# Calculated elastic constant C12, maximum zone-centre phonon frequency without LO shift, shear modulus and Debye temperature of crystals that contain silver

The table below lists the elastic constant C12, maximum zone-centre phonon frequency without LO shift, shear modulus and Debye temperature of 12 crystals that contain silver, all calculated with SevenNet-l3i5 in SevenNet 0.13.0.

\begin{tabular}{lrrrr}
\hline
crystal & C12 (GPa) & max. phonon at Γ, no LO shift (cm⁻¹) & shear modulus (GPa) & elastic Debye temperature (K) \\
\hline
Zr5AgSn3 (P6\_3/mcm) & 83.8 & 195 & 40.1 & 271.89 \\
Li2Zn2AgAu (P-6m2) & 73.1 & 398 & 11.9 & 166.36 \\
AgAu2Pd (P-6m2) & 125.9 & 165 & 29.0 & 184.05 \\
InAg2BS4 (I-4) & 58.5 & 556 & 16.2 & 227.71 \\
Al4CoNiAg2 (I4mm) & 86.9 & 300 & 20.9 & 250.43 \\
LiAg2AsO4 (I-42m) & 81.0 & 715 & 10.5 & 196.28 \\
CoCuAgIr (P3m1) & 174.8 & 285 & 62.0 & 308.43 \\
Al2Cu2Ag (R3m) & 87.2 & 317 & 33.4 & 309.37 \\
MnAg3 (Cu3Au type) & 92.4 & 154 & 23.8 & 210.60 \\
NbAgRu2 (Heusler) & 197.9 & 211 & 36.0 & 249.12 \\
Co3Ni2Ag (P-3m1) & 159.8 & 348 & 66.4 & 390.56 \\
In3AgP2Te2 (P-4m2) & 24.0 & 315 & 18.6 & 200.96 \\
\hline
\end{tabular}

Where the Debye temperature is higher, the shear modulus is mostly higher too. InAg2BS4 and AgAu2Pd run against this tendency: the Debye temperature of InAg2BS4 is higher (227.71 K against 184.05 K), yet its shear modulus is lower (16.2 GPa against 29.0 GPa). Close in Debye temperature (308.43 K and 309.37 K), the crystals CoCuAgIr and Al2Cu2Ag are far apart in shear modulus, at 62.0 GPa and 33.4 GPa. Among these crystals, the highest Debye temperature belongs to Co3Ni2Ag (390.56 K) and the lowest Debye temperature to Li2Zn2AgAu (166.36 K).